Mean nearest-neighbour distance and minimum optical phonon frequency of crystals of four elements

The following table contains mean nearest-neighbour distance and minimum optical phonon frequency for 9 crystals of four elements. The values were calculated with LAMMPS at the rigid-ion Morse level.

```
crystal             mean nearest-neighbour distance (Å)  min. optical phonon at Γ (cm⁻¹)
Sr2CaZr2O7 (I4mm)                                 2.190                           -96.51
MgSc2SnO6 (Imm2)                                  2.012                           -94.52
LiAlSn2O6 (Pmm2)                                  1.944                          -293.26
Sr2ZrSnO6 (P4/m)                                  2.178                            81.78
MgZnSn2O6 (Pmc2_1)                                2.028                            17.72
Si2GeSn3O12 (P2)                                  1.708                            46.72
Zr2SiGeO8 (Cmm2)                                  1.907                           159.17
SiGe2SnO8 (P3m1)                                  1.688                           -54.73
BaCaTi2O6 (P4/mmm)                                2.106                           101.53
```

The minimum optical phonon frequency ranges from -293.26 cm⁻¹ for LiAlSn2O6 to 159.17 cm⁻¹ for Zr2SiGeO8. No systematic connection is found between the minimum optical phonon frequency and the mean nearest-neighbour distance of the crystals listed.

The phonon frequencies are tabulated with imaginary values given a negative sign. Any such value is to be read as a sign that the structure cannot remain stable in this form. Whether each of these crystals can actually be made is not shown by such calculations, and some are known only on paper.